Summary of calculated volume per atom, maximum zone-centre phonon frequency without LO shift, effective electron mass and minimum direct gap in crystals of two elements

Below are 10 crystals of two elements with their volume per atom, maximum zone-centre phonon frequency without LO shift, effective electron mass and minimum direct gap, each calculated with LAK using VASP.

| crystal | structure | volume per atom (Å³) | max. phonon at Γ, no LO shift (cm⁻¹) | electron mass (mₑ) | minimum direct gap (eV) |
|---|---|---|---|---|---|
| CsI | rock salt | 58.3 | 70.3 | 0.35 | 4.22 |
| CsCl | rock salt | 42.2 | 115.6 | 0.42 | 5.30 |
| GaAs | zinc blende | 23.9 | 259.4 | 0.06 | 1.02 |
| CaS | rock salt | 23.6 | 234.5 | 0.44 | 3.92 |
| AlAs | wurtzite | 23.6 | 368.5 | 0.33 | 2.49 |
| AlP | wurtzite | 20.8 | 446.6 | 0.34 | 3.28 |
| ZnS | zinc blende | 20.4 | 271.9 | 0.21 | 2.98 |
| GaN | wurtzite | 11.8 | 690.9 | 0.19 | 2.50 |
| MgO | rock salt | 9.3 | 400.3 | 0.37 | 5.95 |
| SnC7 | P-43m | 8.3 | 1196.3 | 0.41 | 1.83 |

The maximum zone-centre phonon frequency without LO shift spans from 70.3 cm⁻¹ for CsI to 1196.3 cm⁻¹ for SnC7. As a rule, the volume per atom is smaller where the maximum zone-centre phonon frequency without LO shift is higher, with some exceptions. The trend does not hold for GaAs and CaS. With 259.4 cm⁻¹ against 234.5 cm⁻¹, GaAs has the higher maximum zone-centre phonon frequency without LO shift, and still its volume per atom, at 23.9 Å³, is larger than that of CaS, at 23.6 Å³.